Results for point defects in crystals that contain cadmium: change in volume per atom and distance to the site's neighbours

Below are change in volume per atom and distance to the site's neighbours for 12 point defects in crystals that contain cadmium, as obtained from calculations with SevenNet-l3i5 in SevenNet.

```
crystal    crystal structure                                         defect  change in volume (%)  mean distance to neighbours (Å)
CdPb4Se5              I4/mmm                                       12.5% Al                −2.480                             2.85
Zn2CdSeS2               P3m1                     Li-doped, cell of 24 atoms                −2.345                             2.44
Cd5Te4S                  R3m                     Se-doped, cell of 30 atoms                −1.265                             2.71
CaCdGeP2              P6_3mc                     Sc-doped, cell of 40 atoms                −1.220                             2.77
LiCd                 WC type                     Ga-doped, cell of 36 atoms                −0.517                             3.00
MgCdS2                  P3m1                     Ag-doped, cell of 36 atoms                −0.272                             2.55
Cd5HgSe5S                 R3                      P-doped, cell of 48 atoms                −0.263                             2.56
ZnCd3O4                P-43m                     Ga-doped, cell of 32 atoms                −0.191                             1.90
ZnCdSeS                 Pmm2  25% Al, +2% biaxial strain in the (010) plane                −0.061                             2.40
Cd6SeS5                 P3m1                     In-doped, cell of 36 atoms                 0.028                             2.60
Li2CdPb              Heusler                     Hg-doped, cell of 32 atoms                 0.295                             2.93
MgCd3S4                 Amm2                                       16.7% In                 0.552                             2.53
```

The distance to the site's neighbours ranges from 1.90 Å for Ga-doped ZnCd3O4 to 3.00 Å for Ga-doped LiCd. Within this set, change in volume per atom does not follow distance to the site's neighbours in any clear way. Separating the 3 crystals that contain zinc from the others gives mean distances to the site's neighbours of 2.25 Å and 2.72 Å, respectively. Li-doped Zn2CdSeS2 and ZnCdSeS with 25% Al are nearly matched in distance to the site's neighbours, at 2.44 Å and 2.40 Å. Their change in volume per atom values, −2.345 % and −0.061 %, are not.